Films that contain oxygen and their ionisation energy and mean nearest-neighbour distance

Each row of the table is one of 13 films that contain oxygen. The columns give the ionisation energy and mean nearest-neighbour distance. These are results of PBEsol calculations in VASP.

```
crystal         crystal structure                    film  ionisation energy (eV)  mean nearest-neighbour distance (Å)
CsAuO(100)                   Cmcm                   5.8 Å                     2.7                                2.268
KGdO2(11-20)                 R-3m                   7.0 Å                     3.3                                2.293
CuBiTeO(100)               P4/nmm                   8.0 Å                     3.8                                2.329
LaLuO3(11-20)                P3m1                   5.6 Å                     4.0                                2.164
CdO(110)                        –  9 Å, Cd at the surface                     5.8                                2.145
Zr3Hf2O10(110)                  –  7 Å, Hf at the surface                     6.0                                1.982
SnO2(001)                   Fd-3m                   4.5 Å                     6.4                                2.049
SnSiO4(100)                Pmn2_1                   7.4 Å                     6.5                                1.825
Hf2SO3(100)                     –  10 Å, S at the surface                     6.6                                2.090
Sc2O3(0001)                 P-3m1                  22.2 Å                     6.9                                2.101
SiO2(100)                I4_1/amd                   7.0 Å                     7.2                                1.701
HfTiO4(100)                Pmn2_1                   7.8 Å                     7.4                                1.845
WO3(100)                   P4/ncc                   7.9 Å                     8.6                                1.784
```

- The ionisation energy and the mean nearest-neighbour distance tend to move in opposite directions. There may be exceptions.
- Not every pair follows the trend. For Sc2O3(0001), the ionisation energy is 6.9 eV and the mean nearest-neighbour distance is 2.101 Å. For Zr3Hf2O10(110), they are 6.0 eV and 1.982 Å. So Sc2O3(0001) has the higher ionisation energy but the larger mean nearest-neighbour distance.
- CuBiTeO(100) has the largest mean nearest-neighbour distance, with 2.329 Å. SiO2(100) has the smallest, with 1.701 Å.